**Crystals of four elements: density and volume per atom**

Using PBE as implemented in VASP, we obtain the density and volume per atom of 13 crystals of four elements, shown in the table. We take the mean atomic mass from the formula, so it does not depend on the calculations.

```
crystal             density (g/cm³)  volume per atom (Å³)  mean atomic mass (u)
GaIn2Sb2P (Imm2)                5.2                  30.7                  95.6
Ti3Pb3S2O2 (C2)                 7.1                  20.2                  86.1
AlGaBiP (Pmm2)                  5.3                  26.5                  84.2
HfTiV2Se8 (Cmm2)                5.8                  22.9                  80.0
CoCu2SnSe4 (C2)                 5.6                  23.2                  77.6
LaYRu6B4 (P6/mmm)               9.0                  13.5                  73.1
AlIn2As2N (P3m1)                5.2                  22.6                  70.1
Zr3Ti4NbSi8 (Pmm2)              5.0                  16.1                  48.9
ZrHfTi4N6 (P3m1)                7.3                  10.4                  45.4
LaYFe2O6 (R32)                  6.4                  11.4                  43.5
Co2Ni2Si7Ge (Fmm2)              5.2                  13.3                  42.0
ZnCdP2O7 (C2)                   4.4                  11.9                  32.0
NaZn2CuH6 (Fm-3m)               4.0                   9.3                  22.3
```

- Of all crystals listed, GaIn2Sb2P shows the largest volume per atom, at 30.7 Å³, while NaZn2CuH6 shows the smallest, at 9.3 Å³.
- In most cases, the crystal with the higher mean atomic mass also has the larger volume per atom.
- Compared with CoCu2SnSe4, Ti3Pb3S2O2 has a higher mean atomic mass (86.1 u against 77.6 u) but a smaller volume per atom (20.2 Å³ against 23.2 Å³), contrary to the trend.
- The mean volume per atom is 23.0 Å³ among the 3 crystals that contain phosphorus and 16.3 Å³ among the others.